Maximum gap near the Fermi level and maximum atomic spin moment of point defects in crystals that contain sodium: calculated values

For 11 point defects in crystals that contain sodium, the maximum gap near the Fermi level and maximum atomic spin moment given here were obtained from calculations with PBE, performed in SIESTA 5.4.2. Structural relaxation preceded these calculations and was performed with r2SCAN.

| crystal | crystal structure | defect | max. gap near the Fermi level (eV) | max. spin moment of an atom (μB) |
|---|---|---|---|---|
| NaCrSe2 | R-3m | Ca-doped, cell of 28 atoms | 0.7 | 3.166 |
| Cs2NaYF6 | Fm-3m | Zr-doped, cell of 40 atoms | 6.8 | 0.792 |
| NaLiNb2O6 | R3 | N-doped, cell of 40 atoms | 1.6 | 0.754 |
| Rb2NaYF6 | Fm-3m | Zr-doped, cell of 40 atoms | 6.7 | 0.695 |
| Na2SeO4 | Fddd | Se-on-Na antisite, cell of 28 atoms | 1.3 | 0.680 |
| BaNa2S2 | P-3m1 | P-doped, cell of 30 atoms | 2.3 | 0.642 |
| Na6BrClO2 | Fm-3m | Na vacancy, cell of 39 atoms | 2.3 | 0.377 |
| NaH | rock salt | Sn-doped, cell of 32 atoms | 1.9 | 0.294 |
| NaS | P6_3/mmc | S-on-Na antisite (site 2 of 2), cell of 32 atoms | 0.9 | 0.263 |
| RbNaF2 | R-3m | F vacancy, cell of 27 atoms | 4.7 | 0.121 |
| NaCNO | R3m | Na vacancy, cell of 51 atoms | 4.8 | 0.085 |

Among the crystals in the table, Ca-doped NaCrSe2 has the largest maximum atomic spin moment, at 3.166 μB, and the Na vacancy in NaCNO has the smallest maximum atomic spin moment, at 0.085 μB. No evident connection between the maximum gap near the Fermi level and the maximum atomic spin moment can be discerned in these data.